For 18 crystals of space group C222 that contain antimony, the lattice parameter c and volume per atom were calculated with PBE using VASP. The results are tabulated below.

| crystal | c (Å) | volume per atom (Å³) |
|---|---|---|
| Ge2BiSb3Te8 | 8.70 | 32.8 |
| ScGe2Sb3Te4Se4 | 8.29 | 29.4 |
| Ge2BiSb3Se8 | 8.15 | 27.2 |
| Sc3Ge2SbTe4Se4 | 8.13 | 27.7 |
| In2SbAs | 8.08 | 25.9 |
| In2SbP | 7.89 | 24.8 |
| Ge2BiSb3S8 | 7.82 | 23.8 |
| AuBi8Sb | 7.03 | 32.4 |
| AuSn8Sb | 6.79 | 28.3 |
| AuPdSb8 | 6.62 | 26.6 |
| In8AuSb | 6.61 | 27.6 |
| GaIn2Sb3 | 6.51 | 34.3 |
| AlGa5Sb6 | 6.22 | 30.1 |
| In3SbP2 | 6.20 | 29.5 |
| Al6Sb4AsP | 6.03 | 27.3 |
| Ga3Sb2P | 5.99 | 26.7 |
| Al3SbAs2 | 5.90 | 25.7 |
| Al4Ga2SbAs4P | 5.79 | 24.1 |

The volume per atom and the lattice parameter c showed no evident connection across these crystals.